## Computed shear modulus, Debye temperature, effective electron mass and elastic constant C11 for a set of crystals that contain iron

Using VASP at the PBEsol level, we calculated the shear modulus, Debye temperature, effective electron mass and elastic constant C11 of 9 crystals that contain iron. The results are tabulated below.

| crystal | structure | shear modulus (GPa) | elastic Debye temperature (K) | electron mass (mₑ) | C11 (GPa) |
|---|---|---|---|---|---|
| NbFeP | half-Heusler | 113.5 | 549.7 | 0.274 | 383.2 |
| NbFeAs | half-Heusler | 103.4 | 475.9 | 0.293 | 356.4 |
| NbFeSb | half-Heusler | 87.2 | 406.7 | 0.304 | 341.5 |
| NbFeBi | half-Heusler | 62.1 | 302.9 | 0.331 | 300.7 |
| FeS2 | Pa-3 | 151.8 | 756.2 | 0.337 | 455.6 |
| TiFeTe | half-Heusler | 80.9 | 420.2 | 0.671 | 300.0 |
| Zn2FeH6 | Fm-3m | 34.5 | 451.0 | 0.730 | 159.3 |
| Mg2FeH6 | Fm-3m | 65.2 | 813.5 | 0.864 | 173.7 |
| SrMgFeH6 | F-43m | 22.6 | 405.8 | 0.872 | 135.7 |

The largest effective electron mass in the table belongs to SrMgFeH6, at 0.872 mₑ, and the smallest to NbFeP, at 0.274 mₑ. Crystals with a larger effective electron mass generally have a lower elastic constant C11, although the trend is not without exceptions. For FeS2 and NbFeAs the pattern is reversed: FeS2 has the larger effective electron mass (0.337 mₑ vs 0.293 mₑ) but the higher elastic constant C11 (455.6 GPa vs 356.4 GPa). For NbFeBi, the effective electron mass is 0.331 mₑ and the elastic constant C11 300.7 GPa. For FeS2, the figures are 0.337 mₑ and 455.6 GPa, so a similar effective electron mass comes with a clearly different elastic constant C11. For the 3 entries that contain hydrogen, the mean effective electron mass comes to 0.822 mₑ. For all other entries it is 0.368 mₑ.